For 7 crystals that contain calcium, we calculated the band gaps with LDA, using GPAW. The results are collected in the table. The structures used here come from an earlier relaxation with HSE06, not with the method of the present calculations. You do not need a calculation for the mean atomic mass: it is determined by the formula alone.

| crystal | structure | band gap (eV) | mean atomic mass (u) |
|---|---|---|---|
| CaZrN2 | R-3m | 0.3 | 39.8 |
| Ca2HfO4 | I4/mmm | 3.4 | 46.1 |
| Ca2PbO4 | I4/mmm | 1.6 | 50.2 |
| Ca3ZrHf2N6 | C2/m | 0.4 | 54.4 |
| CaHfN2 | R-3m | 0.4 | 61.6 |
| CaInAgSe3 | Cm | 0.2 | 83.3 |
| Ba2Ca2BiSbS | I4mm | 0.5 | 102.5 |

In this table, the band gap and the mean atomic mass show no clear relation. Of all crystals in the table, Ca2HfO4 has the largest band gap (3.4 eV), and CaInAgSe3 has the smallest band gap (0.2 eV). Keep in mind that these results do not show whether every crystal here can actually be made, and some are known only from calculations.